### Results for crystals of three elements: band gaps

The following table gives calculated values for 10 crystals of three elements: the band gaps, obtained with MS2 in GPAW. All crystal structures had first been relaxed with PBE, and the calculations start from these. Unlike the other columns, the mean atomic mass comes from the formula alone and was not calculated.

| crystal | structure | mean atomic mass (u) | band gap (eV) |
|---|---|---|---|
| MgZnF4 | P-42_1m | 27.6 | 4.812 |
| LiGaO2 | R-3m | 27.2 | 4.020 |
| Sc2InN3 | P-3m1 | 41.1 | 1.371 |
| Sc2GaN3 | P-3m1 | 33.6 | 1.140 |
| ZnPb2S3 | P3m1 | 96.0 | 0.997 |
| Sc2AlN3 | P-3m1 | 26.5 | 0.759 |
| Pb3Se2S | P-3m1 | 135.3 | 0.480 |
| ScGa2Au | Heusler | 95.3 | 0.000 |
| ZrVW | Imma | 108.7 | 0.000 |
| Pt2SiGe | Pmc2_1 | 122.7 | 0.000 |

Going down the group in the series Sc2AlN3 0.759 eV, Sc2GaN3 1.140 eV, Sc2InN3 1.371 eV, the band gap rises without interruption. There is a general trend in the table. When the band gap is larger, the mean atomic mass is in most cases lower. The trend does not hold for Sc2InN3 and Sc2AlN3. Although Sc2InN3 has the larger band gap, 1.371 eV compared with 0.759 eV, its mean atomic mass of 41.1 u is higher than that of Sc2AlN3, 26.5 u.